Minimum direct gap and formation energy of crystals that contain tellurium

The entries in the table are the minimum direct gap and formation energy of 7 crystals that contain tellurium, computed with PBEsol in Quantum ESPRESSO 7.5. The mean atomic mass in the table is not a result of the calculations but follows directly from the chemical formula.

| crystal | minimum direct gap (eV) | mean atomic mass (u) | formation energy (eV/atom) |
|---|---|---|---|
| Mg5Te4S (R3m) | 1.80 | 66.4 | −0.90 |
| ZnCd4Te4Se (R3m) | 0.38 | 110.4 | −0.39 |
| Y3CuTeSeS3 (P-6) | 1.67 | 70.3 | −1.19 |
| Mg3HgTe2SeS (P3m1) | 0.49 | 80.0 | −0.82 |
| Ge2SnTe2Se (Cm) | 0.23 | 99.7 | −0.20 |
| Mg6CdTe4Se3 (R3m) | 1.17 | 71.8 | −0.90 |
| Li2TeH2O (Pm) | 0.70 | 26.6 | −0.95 |

As a rule, though not always, a crystal with a higher formation energy has a smaller minimum direct gap. An exception is found in Mg5Te4S and Li2TeH2O, where the crystal with the higher formation energy, Mg5Te4S (−0.90 eV/atom against −0.95 eV/atom), has the larger minimum direct gap, 1.80 eV against 0.70 eV. The largest minimum direct gap in the table belongs to Mg5Te4S (1.80 eV), the smallest to Ge2SnTe2Se (0.23 eV).